Minimum optical phonon frequency, mean nearest-neighbour distance and band gap of crystals that contain oxygen

Here the minimum optical phonon frequency, mean nearest-neighbour distance and band gap of 8 crystals that contain oxygen are shown. Each value was calculated in SIESTA, with RPBE as the method.

```
crystal           structure  min. optical phonon at Γ (cm⁻¹)  mean nearest-neighbour distance (Å)  band gap (eV)
Ag2O                  Pn-3m                               56                                 2.12            0.0
Hg2O                  Pn-3m                             −414                                 2.25            0.0
SnO2               P4_2/nmc                               66                                 2.09            0.4
KAsO2                  R-3m                             −197                                 2.40            0.5
PbZrO3     cubic perovskite                             −111                                 2.28            2.3
HfPbO3     cubic perovskite                             −107                                 2.27            2.4
Ba2ScNbO6             Fm-3m                              107                                 2.23            2.6
Ba2YNbO6              Fm-3m                              −46                                 2.25            2.9
```

The minimum optical phonon frequency ranges from −414 cm⁻¹ for Hg2O to 107 cm⁻¹ for Ba2ScNbO6. As a rule, crystals with a larger mean nearest-neighbour distance are seen to have a lower minimum optical phonon frequency, although there are exceptions. Not all crystals follow the trend, as PbZrO3 and Hg2O show. The mean nearest-neighbour distance is larger for PbZrO3 (2.28 Å versus 2.25 Å), but the minimum optical phonon frequency of PbZrO3, −111 cm⁻¹, is higher than that of Hg2O, −414 cm⁻¹.

Some frequencies in the table are printed with a minus sign. These are imaginary frequencies, and their presence shows that the structure cannot be stable in this form.